Table of distance to the site's neighbours, change in volume per atom and density of states near the Fermi level for zinc-doped crystals

For 10 zinc-doped crystals, we calculated the distance to the site's neighbours, change in volume per atom and density of states near the Fermi level with r2SCAN, using the unnamed code, and collect the results in the following table.

\begin{tabular}{lrrrrr}
\hline
crystal & crystal structure & defect & mean distance to neighbours (Å) & change in volume (\%) & DOS within 0.4 eV of the Fermi level (states/eV per atom) \\
\hline
ScAl & R-3m & Zn-doped, +4.5\% biaxial strain in the (111) plane, cell of 32 atoms & 2.957 & -0.10 & 0.521 \\
TiTaAl2 & P4/mmm & Zn-doped, cell of 32 atoms & 2.839 & -0.26 & 0.564 \\
Mg2Ga3Ru & R-3m & Zn-doped, cell of 24 atoms & 2.803 & -0.35 & 0.371 \\
CuPt7 & Fm-3m & Zn-doped, cell of 32 atoms & 2.767 & 0.26 & 1.059 \\
Al5Cu3Ru2 & P4/mmm & Zn-doped, cell of 40 atoms & 2.762 & 0.11 & 0.322 \\
Ta2Ni & I4/mcm & Zn-doped, cell of 24 atoms & 2.628 & 0.83 & 0.837 \\
LaNi2 & cubic Laves & Zn-doped, cell of 24 atoms & 2.586 & 1.52 & 0.668 \\
CdCu2SnTe2Se2 & Fmm2 & Zn-doped, cell of 32 atoms & 2.579 & 1.51 & 0.211 \\
CuPSe & Pnma & Zn-doped, cell of 24 atoms & 2.433 & 1.36 & 0.187 \\
Al2Ga4PN5 & P3m1 & Zn-doped, cell of 48 atoms & 2.049 & 0.14 & 0.035 \\
\hline
\end{tabular}

Among the crystals in the table, Zn-doped ScAl has the largest distance to the site's neighbours (2.957 Å) and Zn-doped Al2Ga4PN5 has the smallest distance to the site's neighbours (2.049 Å). Looking down the table, one sees that the change in volume per atom mostly runs opposite to the distance to the site's neighbours: crystals with a larger distance to the site's neighbours usually have a smaller change in volume per atom. The trend does not hold for Zn-doped LaNi2 and Zn-doped Al2Ga4PN5. Although Zn-doped LaNi2 has the larger distance to the site's neighbours of the two (2.586 Å against 2.049 Å), its change in volume per atom is larger than that of Zn-doped Al2Ga4PN5 (1.52 % against 0.14 %).